Crystals that contain molybdenum: densities

For 18 crystals that contain molybdenum, the densities were calculated with PBE using Quantum ESPRESSO. The results are given below. The mean atomic mass is not a calculated result but follows from the formula.

```
crystal             structure  density (g/cm³)  mean atomic mass (u)
Ru3Mo              Cu3Au type           11.634                 99.79
HfMoN2                  P-3m1           11.404                 75.61
W3MoB8                   P3m1           11.025                 61.16
MoSb                CsCl type            9.855                108.86
Nb3Mo4                   C2/m            9.430                 94.65
Hf2Ti3Mo3N8                Pm            8.909                 56.28
CrMo5N6                 P-3m1            8.752                 51.32
Mo6C5                    C2/m            8.442                 57.80
Zr2WMoN4                P-6m2            8.347                 64.78
AlMo4P2C                P-3m1            7.142                 60.59
MoB2                 P6_3/mmc            7.094                 39.19
VCo2MoSi2               P-4m2            6.468                 53.49
WMoO6                    Cmm2            5.434                 46.97
Sr3TiMoO7                I4mm            5.346                 43.22
TiMo2Si2C5                R3m            4.960                 35.60
CaMoO3       cubic perovskite            4.943                 36.80
NaCuMoN2                P-4m2            4.754                 42.10
KNaCu2Mo2N4             P-42m            4.552                 43.71
```

The density is mostly higher where the mean atomic mass is higher, though not in every case. Zr2WMoN4 and Hf2Ti3Mo3N8 run against this tendency: Zr2WMoN4 has the higher mean atomic mass (64.78 u against 56.28 u), yet its density is lower (8.347 g/cm³ against 8.909 g/cm³). For Zr2WMoN4 the mean atomic mass is the higher, yet the density is the lower. This is explained by the volume per atom: 12.888 Å³ for Zr2WMoN4, compared with 10.489 Å³ for Hf2Ti3Mo3N8. The tendency also fails for AlMo4P2C relative to CrMo5N6. With a higher mean atomic mass of 60.59 u compared with 51.32 u, AlMo4P2C nevertheless shows a lower density, 7.142 g/cm³ against 8.752 g/cm³. AlMo4P2C is the less dense of the two, although its atoms are heavier than those of CrMo5N6. The reason is the volume per atom, which is 14.088 Å³ for AlMo4P2C against 9.736 Å³ for CrMo5N6. The mean atomic mass of W3MoB8 (61.16 u) is close to that of AlMo4P2C (60.59 u), whereas the density differs markedly, at 11.025 g/cm³ and 7.142 g/cm³.